### Table of maximum zone-centre phonon frequency without LO shift and lattice parameter a for crystals with the zinc-blende structure

SIESTA calculations with PBE+D3(BJ) supplied the maximum zone-centre phonon frequency without LO shift and lattice parameter a of the 7 crystals with the zinc-blende structure tabulated below.

```
crystal	max. phonon at Γ, no LO shift (cm⁻¹)	a (Å)
CdTe	140.8	6.55
GaAs	269.2	5.72
GaP	361.9	5.48
InP	302.5	5.92
BP	835.3	4.54
AlP	449.8	5.47
CuBr	152.4	5.67
```

- Between BP, at 4.54 Å, and CdTe, at 6.55 Å, lie all other lattice parameters a of the table.
- In most cases, a crystal whose lattice parameter a is larger has a lower maximum zone-centre phonon frequency without LO shift.
- Compared with CuBr, InP has a larger lattice parameter a, 5.92 Å against 5.67 Å. Even so, its maximum zone-centre phonon frequency without LO shift of 302.5 cm⁻¹ is higher than that of CuBr, 152.4 cm⁻¹.